### Crystals of four elements: band gaps

For 8 crystals of four elements, the band gaps were calculated with optB86b-vdW. The calculations were done in VASP. The table shows the results. The structures used here come from an earlier relaxation with PBE. Unlike the other values, the mean atomic mass is not a result of the calculations. It is taken from the formula.

```
crystal      structure  band gap (eV)  mean atomic mass (u)
ZrHfSi2O8        I-4m2            4.7                    38
BaSrTi2O6        Fm-3m            1.8                    42
Co3NiPd2O6        C2/m            0.0                    45
Sr2HfTiO6       P4/mmm            1.7                    50
Na2Nb2Se3O3         R3            0.6                    52
RbLaRu2O6       P4/mmm            0.0                    52
NiPtRu3Si5        P4mm            0.0                    70
Hg3Ge3B2C2       P-6m2            0.0                    87
```

The band gap and the mean atomic mass seem to move in opposite directions. There may be exceptions to this. The trend does not hold for Na2Nb2Se3O3 and Co3NiPd2O6. Na2Nb2Se3O3 has a band gap of 0.6 eV, while Co3NiPd2O6 has 0.0 eV. However, Na2Nb2Se3O3 has a mean atomic mass of 52 u, which is higher than the 45 u of Co3NiPd2O6.